Crystals of space group P3m1 that contain selenium: band gap, elastic constant C44 and elastic constant C13

Listed below are the band gap, elastic constant C44 and elastic constant C13 of 16 crystals of space group P3m1 that contain selenium. All values were obtained from calculations with PBEsol in the unnamed code.

```json
[
  {"crystal": "Mg3Zn3Se2S4", "band gap (eV)": 1.70, "C44 (GPa)": 18.20, "C13 (GPa)": 42},
  {"crystal": "Zn6Se5S", "band gap (eV)": 1.31, "C44 (GPa)": 24.14, "C13 (GPa)": 39},
  {"crystal": "Zn2Cd4SeS5", "band gap (eV)": 0.65, "C44 (GPa)": 16.60, "C13 (GPa)": 45},
  {"crystal": "Zn2TeSe", "band gap (eV)": 0.47, "C44 (GPa)": 20.85, "C13 (GPa)": 32},
  {"crystal": "Zn6TeSe5", "band gap (eV)": 0.43, "C44 (GPa)": 22.44, "C13 (GPa)": 36},
  {"crystal": "Ge3TeSeS", "band gap (eV)": 0.37, "C44 (GPa)": 33.96, "C13 (GPa)": 30},
  {"crystal": "Zn3TeSeS", "band gap (eV)": 0.25, "C44 (GPa)": 23.32, "C13 (GPa)": 36},
  {"crystal": "Zn3CdTe3Se", "band gap (eV)": 0.22, "C44 (GPa)": 17.06, "C13 (GPa)": 30},
  {"crystal": "BeCdHgSe3", "band gap (eV)": 0.21, "C44 (GPa)": 15.94, "C13 (GPa)": 43},
  {"crystal": "Cd2TeSe", "band gap (eV)": 0.16, "C44 (GPa)": 11.77, "C13 (GPa)": 32},
  {"crystal": "MgCu3Se2S2", "band gap (eV)": 0.00, "C44 (GPa)": 11.21, "C13 (GPa)": 57},
  {"crystal": "ZnCdHgSe3", "band gap (eV)": 0.00, "C44 (GPa)": 15.32, "C13 (GPa)": 39},
  {"crystal": "Cd3TeSeS", "band gap (eV)": 0.00, "C44 (GPa)": 12.70, "C13 (GPa)": 35},
  {"crystal": "Hg2SeS", "band gap (eV)": 0.00, "C44 (GPa)": 12.58, "C13 (GPa)": 40},
  {"crystal": "Cd5HgTe4Se2", "band gap (eV)": 0.00, "C44 (GPa)": 11.70, "C13 (GPa)": 31},
  {"crystal": "Hg3TeSeS", "band gap (eV)": 0.00, "C44 (GPa)": 12.06, "C13 (GPa)": 35}
]
```

Crystals with a higher elastic constant C44 mostly have a larger band gap as well. An exception is found in Ge3TeSeS and Mg3Zn3Se2S4: Ge3TeSeS has the higher elastic constant C44 of the two (33.96 GPa against 18.20 GPa), yet its band gap is smaller than that of Mg3Zn3Se2S4 (0.37 eV against 1.70 eV). A band gap calculated with PBEsol usually underestimates the measured value.